This table gives calculated elastic constant C13, mean nearest-neighbour distance, elastic constant C12 and formation energy for 12 crystals of three elements. All values come from MACE-MPA-0 calculations that we run in MACE.

```
crystal	C13 (GPa)	mean nearest-neighbour distance (Å)	C12 (GPa)	formation energy (eV/atom)
Al6RhIr5 (P4/mmm)	198.21	2.6022	195.5	-0.98
Hf2V2N3 (R3m)	159.17	2.1254	153.1	-1.25
MnNi6Pd (P4/mmm)	145.25	2.5293	148.7	-0.03
VAlC2 (P6_3mc)	115.21	1.9140	161.8	0.03
Hf2ZnPd (P4/mmm)	98.53	2.8707	109.8	-0.41
Co2CuW (P3m1)	93.51	2.5169	208.6	0.26
AuAsO2 (R-3m)	75.42	2.0970	60.3	-0.57
Zn4SnO5 (R3m)	56.60	2.0331	108.8	-1.44
TiAl3Co2 (P-3m1)	53.65	2.5294	75.1	-0.21
CdCu2Sn (P-6m2)	48.82	2.6210	68.5	0.07
MnCoNi (P3m1)	42.59	2.4362	105.1	0.09
Zn2SbBr (R-3m)	29.35	2.8099	43.5	-0.19
```

Most crystals follow one pattern here: the higher the elastic constant C12, the higher the elastic constant C13. Compared with Hf2V2N3, Co2CuW goes against the trend. It has a higher elastic constant C12, 208.6 GPa instead of 153.1 GPa, and still its elastic constant C13 of 93.51 GPa is lower than the 159.17 GPa of Hf2V2N3. The elastic constant C13 ranges from 29.35 GPa for Zn2SbBr up to 198.21 GPa for Al6RhIr5.